**Lattice parameter a and elastic constant C44 calculated for crystals with the bcc structure**

The table below gives lattice parameter a and elastic constant C44 for 7 crystals with the bcc structure. All values were obtained from PBE calculations carried out in Quantum ESPRESSO.

| crystal | a (Å) | C44 (GPa) |
|---|---|---|
| Mn | 2.799 | 142 |
| Cr | 2.848 | 99 |
| W | 3.184 | 144 |
| Mg | 3.575 | 30 |
| Sc | 3.677 | 31 |
| Tl | 3.972 | 10 |
| K | 5.283 | 3 |

Among these crystals, W has the highest elastic constant C44, 144 GPa, and K the lowest, 3 GPa. The elastic constant C44 and the lattice parameter a broadly move in opposite directions: a higher elastic constant C44 usually goes with a smaller lattice parameter a. An example that departs from the trend is W. Its elastic constant C44 of 144 GPa lies above the 142 GPa of Mn, yet its lattice parameter a is larger: 3.184 Å against 2.799 Å.